Table of work function and surface energy for films that contain strontium

With PBE in SIESTA, the work function and surface energy were calculated for 11 films that contain strontium, and the table collects the results.

| crystal | crystal structure | film | work function (eV) | surface energy (J/m²) |
|---|---|---|---|---|
| SrNb2PbO6(100) | I-42m | 5.7 Å | 2.6 | 0.99 |
| Sr2TiNbO6(100) | I4/m | 8.5 Å | 2.8 | 1.24 |
| SrSi(001) | Cmcm | 12.2 Å | 2.3 | 0.66 |
| SrNi2As2(100) | I4/mmm | 8.3 Å | 3.8 | 0.91 |
| Sr4Sb2O(100) | I4/mmm | 7.5 Å | 2.3 | 0.88 |
| SrCu2O3(100) | Cmmm | 4.0 Å | 4.4 | 0.94 |
| SrPd2As2(100) | I4/mmm | 8.9 Å | 3.7 | 0.82 |
| Sr2CuO3(001) | Immm | 12.7 Å | 1.7 | 0.70 |
| Sr4In2PN(010) | Amm2 | 7.9 Å | 2.0 | 0.68 |
| K2Ba3Sr3(11-20) | R3m | 7.1 Å | 1.0 | 0.41 |
| Sr4PdPb(100) | Pmn2_1 | 8.0 Å | 1.4 | 0.61 |

In the table, the highest surface energy belongs to Sr2TiNbO6(100) (1.24 J/m²) and the lowest surface energy to K2Ba3Sr3(11-20) (0.41 J/m²). As a tendency, crystals whose work function is larger also have a higher surface energy. The tendency does not hold for SrSi(001) and Sr2CuO3(001): the work function of SrSi(001) is larger (2.3 eV against 1.7 eV), but its surface energy, 0.66 J/m², is lower than that of Sr2CuO3(001), 0.70 J/m². The 5 crystals that contain oxygen have a mean surface energy of 0.95 J/m², the others one of 0.68 J/m².